Boron vacancies: maximum shift of a host atom, defect formation energy and outward shift of the neighbours

The table below lists the maximum shift of a host atom, defect formation energy and outward shift of the neighbours of 11 boron vacancies, as calculated with PET-OMAD-S in UPET 0.3.1.

| crystal | crystal structure | defect | max. shift of a host atom (Å) | defect formation energy (eV) | mean outward shift of neighbours (Å) |
|---|---|---|---|---|---|
| WB2 | P6_3/mmc | B vacancy (site 1 of 3), cell of 47 atoms | 0.0 | 2.5 | 0.01 |
| CoNi2B3 | Amm2 | B vacancy (site 3 of 4), cell of 35 atoms | 0.1 | 0.2 | -0.03 |
| OsB2 | Pmmn | B vacancy, cell of 23 atoms | 0.1 | 1.5 | -0.07 |
| AlRe2B2 | Cmmm | B vacancy, cell of 24 atoms | 0.1 | -0.7 | -0.13 |
| Be2B | antifluorite | B vacancy, cell of 47 atoms | 0.1 | 0.7 | 0.10 |
| WMoB | P3m1 | B vacancy, cell of 26 atoms | 0.1 | 2.0 | -0.04 |
| NbB2 | P6/mmm | B vacancy, cell of 23 atoms | 0.0 | -0.3 | 0.00 |
| NiB | Cmcm | B vacancy, cell of 23 atoms | 0.1 | 0.2 | -0.02 |
| GaB2As2N | P3m1 | B vacancy (next to 1 N), cell of 53 atoms | 0.2 | 2.6 | 0.20 |
| WMoB4 | P-3m1 | B vacancy (site 3 of 4), cell of 47 atoms | 0.0 | 2.6 | 0.01 |
| AlBSb2 | R3m | B vacancy, cell of 27 atoms | 1.7 | -1.2 | -0.22 |

In general, a higher defect formation energy goes together with a larger outward shift of the neighbours. Not every pair follows this pattern. For the B vacancy in OsB2 the defect formation energy is 1.5 eV and for the B vacancy in NbB2 it is -0.3 eV, so the B vacancy in OsB2 has the higher defect formation energy, yet the outward shift of the neighbours of the B vacancy in OsB2, -0.07 Å, is smaller than the 0.00 Å of the B vacancy in NbB2. The largest outward shift of the neighbours is found for the B vacancy in GaB2As2N and the smallest for the B vacancy in AlBSb2.